In the table that follows, 6 films with (0001) faces that contain chlorine are listed together with their band gap and mean nearest-neighbour distance. These values were not measured but calculated, with PBE in VASP.

| crystal | crystal structure | film | band gap (eV) | mean nearest-neighbour distance (Å) |
|---|---|---|---|---|
| Ge4Cl(0001) | – | 13 Å, H-capped, Cl at the surface | 0.000 | 2.362 |
| GdCl3(0001) | P6_3/m | 6.1 Å | 1.284 | 2.724 |
| La2I3Cl3(0001) | – | 9 Å, I at the surface | 2.196 | 2.951 |
| La2Br3Cl3(0001) | – | 9 Å, Br at the surface | 3.117 | 2.877 |
| La2Cl3F3(0001) | – | 9 Å, F at the surface | 4.208 | 2.601 |
| LaCl3(0001) | P6_3/m | 6.6 Å | 3.335 | 2.804 |

The values of the band gap spanned the range between Ge4Cl(0001), with 0.000 eV, and La2Cl3F3(0001), with 4.208 eV. In this table, knowing the band gap of a crystal said little about its mean nearest-neighbour distance.